# Calculated volume per atom and band gap of crystals that contain oxygen

Below are the volume per atom and band gap of 14 crystals that contain oxygen. All values come from PBE calculations run in the unnamed plane-wave code.

| crystal | volume per atom (Å³) | band gap (eV) |
|---|---|---|
| Bi3SbO3 (P4mm) | 21.09 | 0.00 |
| Cs2Mo2PbO8 (R-3m) | 20.16 | 3.58 |
| La2O3 (P-3m1) | 16.64 | 3.83 |
| As2CO3 (P4/mmm) | 15.63 | 0.00 |
| Zn4SeO3 (I-42m) | 14.53 | 0.47 |
| Zn2BeO3 (P4/mmm) | 14.27 | 0.00 |
| MgCd5O6 (Pmmm) | 12.97 | 0.00 |
| HfO2 (rutile) | 12.84 | 3.90 |
| SnO2 (Immm) | 11.34 | 0.00 |
| Hf2SiO6 (I4/mmm) | 10.17 | 0.49 |
| Mg3Zn2O5 (I4/mmm) | 9.85 | 2.06 |
| Zn5BeO6 (Pmmm) | 9.54 | 0.93 |
| BO2 (cubic Laves) | 9.23 | 0.00 |
| NiO (R-3m) | 9.21 | 0.96 |

The band gap and the volume per atom show no clear relation in this table. The band gaps given here come from PBE, which usually yields values below measured gaps.